This table gives 14 crystals that contain aluminium with their minimum direct gap, volume per atom and density, calculated in VASP with RPBE.

```
crystal,minimum direct gap (eV),volume per atom (Å³),density (g/cm³)
AlBN2 (P-4m2),3.09,8.33,3.280
Al2BN3 (I-4m2),3.29,9.14,3.235
SrHfAl2O6 (R32),3.67,10.74,6.432
LaAlO3 (I4/mcm),3.76,11.38,6.242
YAlO3 (P6_3/mmc),3.88,12.27,4.437
AlBAsN (R3m),0.56,12.87,4.089
Al2BP3 (I-4m2),1.16,17.93,2.435
AlBAs2 (P3m1),0.22,19.06,4.087
Al2BAs3 (I-4m2),0.84,20.62,3.886
AlP (zinc blende),3.08,21.23,2.266
Al3As2P (I-4m2),1.94,23.07,3.141
Al5InAs6 (P31m),1.31,24.98,3.873
AlInAs2 (P-4m2),0.43,27.06,4.475
Al2SbAs (R3m),0.38,27.44,3.792
```

Of all entries, YAlO3 has the largest minimum direct gap, 3.88 eV, and AlBAs2 the smallest minimum direct gap, 0.22 eV. A larger volume per atom generally goes with a smaller minimum direct gap here, though not in every case.

Compare YAlO3 and AlBN2. YAlO3 has a larger volume per atom (12.27 Å³ vs 8.33 Å³), but its minimum direct gap is larger: 3.88 eV vs 3.09 eV. Mean minimum direct gap: 0.81 eV for the 7 crystals that contain arsenic, 3.13 eV for the others.